The table below contains 9 crystals that contain tungsten. For each of them it gives the Poisson's ratio and transverse speed of sound, which were calculated with MACE-MPA-0 using MACE.

| crystal | structure | Poisson's ratio | transverse speed of sound (km/s) |
|---|---|---|---|
| TiV2WGe8 | C222 | 0.2253 | 3.5 |
| Zr2HfWS8 | C2/m | 0.2520 | 2.2 |
| GaWP | C2 | 0.3196 | 2.5 |
| ZrTiW12 | Cmmm | 0.3268 | 2.6 |
| TiIr2W | P4/mmm | 0.3277 | 2.4 |
| Ta2WMoN4 | Pmm2 | 0.3339 | 3.4 |
| TaNbW4 | Cmme | 0.3394 | 2.6 |
| Ta3Ru2W | P4/mmm | 0.3538 | 2.3 |
| NiW | P4/mmm | 0.3619 | 2.5 |

Knowing the Poisson's ratio of a crystal in this set does not tell you much about its transverse speed of sound. The highest transverse speed of sound in the table belongs to TiV2WGe8, at 3.5 km/s. The lowest belongs to Zr2HfWS8, at 2.2 km/s.